For 9 crystals of two elements, mean nearest-neighbour distance and density of states near the Fermi level were computed with r2SCAN+SOC, using the unnamed code, and are collected below. The mean atomic mass is not a calculated result but follows directly from the formula.

```
crystal,structure,mean atomic mass (u),mean nearest-neighbour distance (Å),DOS within 0.2 eV of the Fermi level (states/eV per atom)
Cu2Sb,P4/nmm,83.0,2.59,0.3
HfSn2,P6_222,138.6,3.00,0.4
BaRh2,cubic Laves,114.4,2.94,1.1
Zr5Se4,I4/m,85.8,2.78,0.6
SrIr2,cubic Laves,157.4,2.88,1.0
V7Ru,Im-3m,57.2,2.58,1.4
Zr2S,P6_3/mmc,71.5,2.65,0.4
InAg5,R32,109.0,2.92,0.2
AlRu5,P-62m,88.7,2.66,1.2
```

Plotted against each other, density of states near the Fermi level and mean nearest-neighbour distance scatter without a clear trend in this set. The highest density of states near the Fermi level in the table belongs to V7Ru (1.4 states/eV per atom), the lowest density of states near the Fermi level to InAg5 (0.2 states/eV per atom).